Calculated change in volume per atom and distance to the site's neighbours for point defects in crystals that contain germanium

Here are 18 point defects in crystals that contain germanium with their change in volume per atom and distance to the site's neighbours. These values come from PBE calculations run in GPAW.

```
crystal    crystal structure                      defect  change in volume (%)  mean distance to neighbours (Å)
Si5Ge                   C2/m   C-doped, cell of 24 atoms                  -5.3                             2.07
Si3Ge4Sn                Amm2   C-doped, cell of 32 atoms                  -4.1                             2.11
SiGe5                   Imm2                       20% B                  -3.0                             2.15
Ge5Sn3                  P3m1                       20% P                  -1.8                             2.51
NbGe2                 P6_222                    16.7% Ta                   0.0                             2.81
Si2Ge3Sn5                 Cm                    11.1% Al                   0.0                             2.60
ZnGeN2                  P3m1                    11.1% Al                   0.1                             1.91
SiGe2Sn                 P3m1  Ga-doped, cell of 36 atoms                   0.2                             2.53
CoGe                   P2_13  As-doped, cell of 32 atoms                   0.3                             2.67
MoSiGe                  I4mm  As-doped, cell of 27 atoms                   0.3                             2.70
SnGeSiC                 P3m1                     11.1% B                   0.4                             2.00
Si2Ge3Sn               I-4m2  Sb-doped, cell of 30 atoms                   0.9                             2.67
Si4GeC3                I-42m   B-doped, cell of 32 atoms                   1.0                             2.02
In2Ge2O7               Fd-3m  Pb-doped, cell of 44 atoms                   1.4                             2.29
Si2GeC                 P-4m2                      25% Ga                   1.9                             2.19
NaAlGe                P4/nmm  Sn-doped, cell of 24 atoms                   2.3                             2.81
SiGe                    P2/m  Bi-doped, cell of 24 atoms                   3.1                             2.69
SiGeSn2O8               Cmmm  Bi-doped, cell of 24 atoms                   3.7                             2.18
```

For these crystals, knowing the distance to the site's neighbours doesn't tell you much about the change in volume per atom. The change in volume per atom ranges from -5.3 % for C-doped Si5Ge up to 3.7 % for Bi-doped SiGeSn2O8. With a distance to the site's neighbours of 2.15 Å for SiGe5 with 20% B and 2.18 Å for Bi-doped SiGeSn2O8, the two are close in that respect, yet the change in volume per atom is quite different (-3.0 % versus 3.7 %).